### Crystals that contain silicon and their computed shear modulus, Debye temperature and maximum zone-centre phonon frequency without LO shift

For 17 crystals that contain silicon, we calculated shear modulus, Debye temperature and maximum zone-centre phonon frequency without LO shift with SevenNet-0 as implemented in SevenNet, and the results are collected below.

```
crystal,shear modulus (GPa),elastic Debye temperature (K),"max. phonon at Γ, no LO shift (cm⁻¹)"
BaAuSi2Ge (I4mm),13,163,253.57
HfSi2GeO8 (C2/m),133,716,867.20
CoRuSi2 (P2_1),55,397,354.77
Zr2HfTiSi8 (Cm),53,411,395.56
HfSiSn2O8 (P2),83,511,757.09
HfSiGeSnO8 (I-4m2),83,535,933.94
Si7C (P-4m2),42,524,584.56
CdSi2SnO7 (C2),56,491,1028.19
HfSi5N8 (Pm),63,560,1061.61
PtIrSi2 (Pmn2_1),34,227,332.50
W2Si3Ge (Amm2),57,328,333.68
ZrSiC2 (Cm),52,482,752.24
Si2Ge3Sn (I-4m2),19,237,333.81
LuYSi2O7 (C2),60,489,1050.83
CdSi2SnO6 (C2/c),37,390,967.70
HfZn4SiO8 (I-4),28,327,812.98
Ti2Co2SiGe (Pmn2_1),43,364,378.78
```

There is a clear tendency in the table for a higher maximum zone-centre phonon frequency without LO shift to come with a higher Debye temperature. The tendency does not hold for CdSi2SnO6 and Si7C. The maximum zone-centre phonon frequency without LO shift is 967.70 cm⁻¹ for CdSi2SnO6 and 584.56 cm⁻¹ for Si7C, while the Debye temperature is 390 K and 524 K respectively, so the Debye temperature of CdSi2SnO6 is lower. A further counterexample: LuYSi2O7 has a higher maximum zone-centre phonon frequency without LO shift than HfSi2GeO8, 1050.83 cm⁻¹ compared with 867.20 cm⁻¹, and still its Debye temperature (489 K) is lower than that of HfSi2GeO8 (716 K). Among the crystals that contain oxygen, 7 in number, the mean maximum zone-centre phonon frequency without LO shift is 916.85 cm⁻¹. For the other crystals it is 478.11 cm⁻¹. Of all entries, HfSi5N8 has the highest maximum zone-centre phonon frequency without LO shift, at 1061.61 cm⁻¹, and BaAuSi2Ge the lowest, at 253.57 cm⁻¹.